# Crystals of four elements: formation energies

The calculations cover 10 crystals of four elements. They were run with PBEsol in GPAW. The table collects the resulting formation energies. Note the difference in origin: the mean atomic mass is set by the formula, while the other values are calculated.

```
crystal      structure  mean atomic mass (u)  formation energy (eV/atom)
Na2Au2TeSe        P4mm                107.75                       −0.42
Ti3Ir3Si2Ge        P-6                 94.34                       −0.93
PdRu5SiGe2        Amm2                 87.23                       −0.15
Zr6AlCoSb        P-62m                 83.89                       −0.49
FePb2TeO6        Fm-3m                 69.38                       −1.12
Al6NiPtRh4      P4/mmm                 68.94                       −0.96
Ga2Ag2SeS3          P1                 66.29                       −0.35
TaNb2BiO10         P-4                 52.55                       −2.15
Cd2SiSnO6           R3                 46.76                       −1.76
Ca2ZrTiO6         I4/m                 31.52                       −3.26
```

Crystals with a higher formation energy mostly have a higher mean atomic mass as well. This is a tendency, not a strict rule. Ga2Ag2SeS3 and Ti3Ir3Si2Ge do not fit the tendency. Ga2Ag2SeS3 has a higher formation energy (−0.35 eV/atom, against −0.93 eV/atom for Ti3Ir3Si2Ge). Its mean atomic mass is lower all the same (66.29 u, against 94.34 u). PdRu5SiGe2 has the highest formation energy here, −0.15 eV/atom. Ca2ZrTiO6 has the lowest, −3.26 eV/atom.